Calculations with r2SCAN in the unnamed plane-wave code yield the maximum atomic spin moment and density of states near the Fermi level of 15 point defects in crystals that contain manganese, which the table collects. The structures entering these calculations are those obtained earlier by relaxation with PBEsol.

```
crystal      crystal structure                                                                 defect  max. spin moment of an atom (μB)  DOS within 0.4 eV of the Fermi level (states/eV per atom)
CsMn2P2                 I4/mmm                                             Ba-doped, cell of 25 atoms                               2.1                                                      0.547
MnFe2Co4Ni5               Pmmm                                                               12.5% Cu                               3.3                                                      0.682
MnInO3                P6_3/mmc                                             Cd-doped, cell of 30 atoms                               3.2                                                      0.078
MgMnMo2N4                P-3m1                                             Cu-doped, cell of 32 atoms                               2.5                                                      0.277
Zr3Mn2Ga6                 Pmmn                                                               8.33% Ge                               2.8                                                      0.455
MnCuSb                   I-4m2                                    Mn-on-Sb antisite, cell of 24 atoms                               4.1                                                      0.290
MnFeNi5Pt                 Immm                                             Au-doped, cell of 32 atoms                               3.6                                                      0.536
MnFeNiPt                  P4mm                                           Pt vacancy, cell of 31 atoms                               3.7                                                      0.589
MnCo7                     R-3m                                             Cu-doped, cell of 32 atoms                               3.2                                                      0.814
Mn2PtRuP2               Pmn2_1                                                                 25% Co                               3.4                                                      0.344
Mn3Fe3Co2                P-4m2                                             Ag-doped, cell of 32 atoms                               3.3                                                      0.690
Mn6AlCuC2               P4/mmm                                             Ti-doped, cell of 40 atoms                               2.9                                                      0.581
MnCoSb6                   C2/m                                    Co-on-Mn antisite, cell of 32 atoms                               2.7                                                      0.271
MnGaCo2                Heusler                                    Ga-on-Co antisite, cell of 32 atoms                               2.9                                                      0.552
Mn2SeS                    C2/m  Br-doped, +3.6% biaxial strain in the (11-20) plane, cell of 36 atoms                               4.3                                                      0.273
```

No crystal here exceeds Br-doped Mn2SeS in maximum atomic spin moment, and none falls below Ba-doped CsMn2P2. Knowing the density of states near the Fermi level of a crystal here says little about its maximum atomic spin moment.